**Table of density and maximum zone-centre phonon frequency without LO shift for crystals of space group R3 that contain oxygen**

The table lists density and maximum zone-centre phonon frequency without LO shift for 10 crystals of space group R3 that contain oxygen, all calculated at the PET-OMat-S level with UPET.

```json
[
  {"crystal": "NaFeAs2O6", "density (g/cm³)": 4.2, "max. phonon at Γ, no LO shift (cm⁻¹)": 740.15},
  {"crystal": "SrCrFeAsO6", "density (g/cm³)": 4.9, "max. phonon at Γ, no LO shift (cm⁻¹)": 709.01},
  {"crystal": "NaFeSb2O6", "density (g/cm³)": 5.0, "max. phonon at Γ, no LO shift (cm⁻¹)": 665.46},
  {"crystal": "VCd2BO6", "density (g/cm³)": 5.4, "max. phonon at Γ, no LO shift (cm⁻¹)": 1070.12},
  {"crystal": "V2CoRuO6", "density (g/cm³)": 5.7, "max. phonon at Γ, no LO shift (cm⁻¹)": 560.65},
  {"crystal": "FeCuSn2O6", "density (g/cm³)": 6.3, "max. phonon at Γ, no LO shift (cm⁻¹)": 610.39},
  {"crystal": "Cr2BiAsO6", "density (g/cm³)": 6.4, "max. phonon at Γ, no LO shift (cm⁻¹)": 595.56},
  {"crystal": "GdGa3O6", "density (g/cm³)": 6.8, "max. phonon at Γ, no LO shift (cm⁻¹)": 632.43},
  {"crystal": "NaFeBi2O6", "density (g/cm³)": 7.0, "max. phonon at Γ, no LO shift (cm⁻¹)": 549.85},
  {"crystal": "MnBiO3", "density (g/cm³)": 8.0, "max. phonon at Γ, no LO shift (cm⁻¹)": 494.10}
]
```

In general, the density falls as the maximum zone-centre phonon frequency without LO shift rises, with a few departures. Not every pair fits. GdGa3O6 has 632.43 cm⁻¹ for the maximum zone-centre phonon frequency without LO shift and V2CoRuO6 has 560.65 cm⁻¹, but the density of GdGa3O6 (6.8 g/cm³) is higher than that of V2CoRuO6 (5.7 g/cm³). Down one group of the periodic table the maximum zone-centre phonon frequency without LO shift goes down step by step: NaFeAs2O6 740.15 cm⁻¹, NaFeSb2O6 665.46 cm⁻¹, NaFeBi2O6 549.85 cm⁻¹. Mean maximum zone-centre phonon frequency without LO shift: 546.50 cm⁻¹ for the 3 crystals that contain bismuth, 712.60 cm⁻¹ for all others.